## Computed Debye temperature, longitudinal speed of sound and formation energy, crystals of space group P-1

The table below gives calculated Debye temperature, longitudinal speed of sound and formation energy for 8 crystals of space group P-1, obtained with MACE-MPA-0 as implemented in MACE.

| crystal | elastic Debye temperature (K) | longitudinal speed of sound (km/s) | formation energy (eV/atom) |
|---|---|---|---|
| ZrTiSiSnO8 | 674.81 | 8.2 | -2.703 |
| CaCd3C4O12 | 370.97 | 5.3 | -1.733 |
| In2AsO5 | 366.96 | 4.9 | -1.542 |
| Al2AgAu | 248.19 | 3.9 | -0.222 |
| Sr2ZrHfP4 | 358.85 | 5.3 | -1.054 |
| LaYH2O4 | 432.06 | 5.6 | -2.773 |
| Cs2Na2SiO4 | 194.27 | 3.4 | -2.115 |
| Ba3Sn2B6O16 | 370.39 | 4.9 | -2.569 |

There is a broad tendency for a higher Debye temperature to go with a lower formation energy. In2AsO5 and Cs2Na2SiO4 go against this tendency. The Debye temperature of In2AsO5 is higher (366.96 K compared with 194.27 K), but its formation energy, at -1.542 eV/atom, is higher than the -2.115 eV/atom of Cs2Na2SiO4. Al2AgAu has the highest formation energy of all entries, at -0.222 eV/atom. At the other end is LaYH2O4, with -2.773 eV/atom.